# Maximum shift of a host atom, outward shift of the neighbours and defect formation energy for a set of point defects in crystals that contain germanium: calculated values

This section reports calculated maximum shift of a host atom, outward shift of the neighbours and defect formation energy for 9 point defects in crystals that contain germanium. All values were obtained with PBEsol as implemented in the unnamed plane-wave code.

```json
[
  {"crystal": "Si2Ge3SnN8", "crystal structure": "R3m", "defect": "N vacancy (next to 2 Ge and 2 Si), cell of 27 atoms", "max. shift of a host atom (Å)": 0.2, "mean outward shift of neighbours (Å)": 0.031, "defect formation energy (eV)": 3.479},
  {"crystal": "PdPtSiGe", "crystal structure": "Pmc2_1", "defect": "Ge vacancy, cell of 31 atoms", "max. shift of a host atom (Å)": 0.1, "mean outward shift of neighbours (Å)": -0.049, "defect formation energy (eV)": 1.057},
  {"crystal": "SiGeSn", "crystal structure": "P3m1", "defect": "Ge vacancy (next to 4 Sn), cell of 23 atoms", "max. shift of a host atom (Å)": 0.5, "mean outward shift of neighbours (Å)": -0.470, "defect formation energy (eV)": 1.321},
  {"crystal": "GeSe2", "crystal structure": "Fdd2", "defect": "Ge vacancy (site 1 of 2), cell of 35 atoms", "max. shift of a host atom (Å)": 1.2, "mean outward shift of neighbours (Å)": -0.448, "defect formation energy (eV)": 0.896},
  {"crystal": "Si2GeSnO8", "crystal structure": "C2", "defect": "Ge-on-Si antisite, cell of 24 atoms", "max. shift of a host atom (Å)": 0.1, "mean outward shift of neighbours (Å)": 0.121, "defect formation energy (eV)": 3.527},
  {"crystal": "NiPdSiGe", "crystal structure": "Pm", "defect": "Ni vacancy (site 2 of 2), cell of 31 atoms", "max. shift of a host atom (Å)": 0.2, "mean outward shift of neighbours (Å)": -0.052, "defect formation energy (eV)": 1.464},
  {"crystal": "Ge2SnN4", "crystal structure": "P2_1/m", "defect": "Ge vacancy (site 1 of 2), cell of 27 atoms", "max. shift of a host atom (Å)": 0.5, "mean outward shift of neighbours (Å)": 0.107, "defect formation energy (eV)": 9.222},
  {"crystal": "Pt2SiGe", "crystal structure": "Pmc2_1", "defect": "Ge vacancy, cell of 31 atoms", "max. shift of a host atom (Å)": 0.2, "mean outward shift of neighbours (Å)": -0.062, "defect formation energy (eV)": 0.998},
  {"crystal": "LaNi2Ge2", "crystal structure": "I4/mmm", "defect": "La vacancy, cell of 24 atoms", "max. shift of a host atom (Å)": 0.0, "mean outward shift of neighbours (Å)": -0.002, "defect formation energy (eV)": 4.607}
]
```

In general, the defect formation energy is higher where the outward shift of the neighbours is larger, with some exceptions. The tendency does not hold for the Ge vacancy in Pt2SiGe and the Ge vacancy in SiGeSn: with -0.062 Å the outward shift of the neighbours of the Ge vacancy in Pt2SiGe is larger than the -0.470 Å of the Ge vacancy in SiGeSn, while the defect formation energy of the Ge vacancy in Pt2SiGe, 0.998 eV, is lower than that of the Ge vacancy in SiGeSn, 1.321 eV. At the two ends of the range in outward shift of the neighbours are the Ge vacancy in SiGeSn, with -0.470 Å, and the Ge-on-Si antisite in Si2GeSnO8, with 0.121 Å.

Defect energies are stated for neutral defects, with atoms exchanged with the pure elements.